Table of outward shift of the neighbours, maximum shift of a host atom, defect formation energy and density of states near the Fermi level for point defects in crystals that contain nickel

For 13 point defects in crystals that contain nickel, the outward shift of the neighbours, maximum shift of a host atom, defect formation energy and density of states near the Fermi level listed here were obtained from calculations with PBE, carried out in VASP.

```
crystal     crystal structure                                                                      defect  mean outward shift of neighbours (Å)  max. shift of a host atom (Å)  defect formation energy (eV)  DOS within 0.4 eV of the Fermi level (states/eV per atom)
SrNi2As2               I4/mmm  Ni-on-As antisite, +3% biaxial strain in the (001) plane, cell of 25 atoms                                −0.142                           0.24                          1.66                                                      0.669
Co3NiSi8                 Cmmm                                  Co vacancy (site 1 of 2), cell of 23 atoms                                −0.036                           0.08                          2.80                                                      0.288
Ni2Pt               CdI2 type                                         Ni-on-Pt antisite, cell of 27 atoms                                −0.030                           0.03                          0.02                                                      1.492
Co2NiSi6                P-3m1                                         Co-on-Ni antisite, cell of 36 atoms                                −0.028                           0.03                         −0.17                                                      0.280
MnNi3              Cu3Au type                                         Ni-on-Mn antisite, cell of 32 atoms                                −0.025                           0.02                          0.27                                                      1.126
KNi2Se2                I4/mmm                                                 K vacancy, cell of 24 atoms                                −0.019                           0.13                          1.53                                                      1.153
Al4Ni2AgRu               R-3m                                         Ru-on-Ni antisite, cell of 32 atoms                                 0.004                           0.04                         −0.23                                                      0.344
NiAs                NiAs type                                         Ni-on-As antisite, cell of 32 atoms                                 0.036                           0.09                          0.62                                                      0.670
Ni3Pd              Cu3Au type                                         Pd-on-Ni antisite, cell of 32 atoms                                 0.043                           0.06                          0.17                                                      1.512
BeAl2Ni3                 Cmmm                          Al-on-Ni antisite (12-fold site), cell of 24 atoms                                 0.053                           0.24                          1.25                                                      0.394
TiCdNiTe4                   –          Cd-on-Te antisite (next to 3 Ni and 3 Ti), sheet, cell of 28 atoms                                 0.060                           0.19                          1.03                                                      0.807
NiSi2                fluorite                                         Si-on-Ni antisite, cell of 24 atoms                                 0.076                           0.08                          1.82                                                      0.293
TiCoNiSi6                P3m1                                         Ti-on-Ni antisite, cell of 36 atoms                                 0.111                           0.35                          2.45                                                      0.381
```

In general, a larger maximum shift of a host atom is accompanied by a higher defect formation energy, though the relation is not strict. The tendency does not hold for the Al-on-Ni antisite in BeAl2Ni3 and the Co vacancy in Co3NiSi8. With a maximum shift of a host atom of 0.24 Å, the Al-on-Ni antisite in BeAl2Ni3 lies above the Co vacancy in Co3NiSi8 at 0.08 Å, yet the defect formation energy of the Al-on-Ni antisite in BeAl2Ni3 is lower, with 1.25 eV against 2.80 eV. The Cd-on-Te antisite in TiCdNiTe4 and the Si-on-Ni antisite in NiSi2 also run counter to the general trend: with 0.19 Å against 0.08 Å, the Cd-on-Te antisite in TiCdNiTe4 has the larger maximum shift of a host atom, while its defect formation energy (1.03 eV) is lower than that of the Si-on-Ni antisite in NiSi2 (1.82 eV). The values of maximum shift of a host atom lie between 0.02 Å, found for the Ni-on-Mn antisite in MnNi3, and 0.35 Å, found for the Ti-on-Ni antisite in TiCoNiSi6.